The 9 crystals of four elements below are listed with their elastic constant C11, Young's modulus and elastic constant C12, computed by MACE-MPA-0+D3(BJ) in MACE. The column of mean atomic mass is obtained directly from the composition.

\begin{tabular}{lrrrr}
\hline
crystal & C11 (GPa) & mean atomic mass (u) & Young's modulus (GPa) & C12 (GPa) \\
\hline
Hf3PtSe5S3 (P3m1) & 128.31 & 102 & 55.94 & 32 \\
NaLiTa2O6 (Fm-3m) & 429.09 & 49 & 260.33 & 77 \\
CsSnBr2Cl (P4/mmm) & 48.07 & 89 & 27.49 & 6 \\
Sr3ZrTi2O9 (P-3m1) & 304.28 & 40 & 251.89 & 104 \\
Ca2TiSnO6 (Fm-3m) & 331.86 & 34 & 161.89 & 96 \\
Al3Ga2As3P2 (R3m) & 146.97 & 51 & 100.23 & 62 \\
KLaHf2O6 (P4/mmm) & 325.51 & 63 & 235.80 & 85 \\
BaSr2Hf3O9 (P4/mmm) & 337.74 & 66 & 252.73 & 84 \\
TiSnSeS3 (P3m1) & 121.91 & 57 & 53.16 & 35 \\
\hline
\end{tabular}

The elastic constant C12 ranges from 6 GPa for CsSnBr2Cl to 104 GPa for Sr3ZrTi2O9. A higher elastic constant C12 mostly goes with a lower mean atomic mass in these crystals. Counter to this, KLaHf2O6 combines a higher elastic constant C12 than NaLiTa2O6 (85 GPa against 77 GPa) with a higher mean atomic mass (63 u against 49 u).